Listed below are 13 sheets that contain indium together with their energy above the bulk and band gap, as calculated with r2SCAN+D3(BJ) in the unnamed code.

| crystal | form | energy above the bulk (J/m²) | band gap (eV) |
|---|---|---|---|
| Zn2In2S5 | 2 layers | 0.93 | 0.00 |
| ZnIn2S4 | 2 layers | 0.67 | 0.00 |
| AlIn3Se4 | 2 layers | 0.36 | 1.86 |
| InGeTe3 | 2 layers | 0.29 | 1.15 |
| GaInS2 | 3 layers | 0.28 | 1.46 |
| Ga4In2SeS5 | 2 layers | 0.28 | 1.97 |
| GaIn2Se3 | 2 layers | 0.26 | 1.65 |
| GaIn5Se6 | 2 layers | 0.26 | 1.51 |
| In2TeSe | 2 layers | 0.26 | 1.19 |
| GaInTeSe | single layer | 0.26 | 2.13 |
| GaInTe2 | 3 layers | 0.25 | 0.91 |
| InTe | 3 layers | 0.24 | 1.11 |
| Ga3In3Te4Se2 | single layer | 0.23 | 1.63 |

Knowing the energy above the bulk of a crystal here tells us little about its band gap, since the two do not appear to be related in any clear way. Of the crystals in the table, Zn2In2S5 has the highest energy above the bulk, at 0.93 J/m², and Ga3In3Te4Se2 the lowest, at 0.23 J/m². A useful split is between the 4 crystals that contain sulfur and the others. The mean energy above the bulk is 0.54 J/m² for the former and 0.27 J/m² for the latter.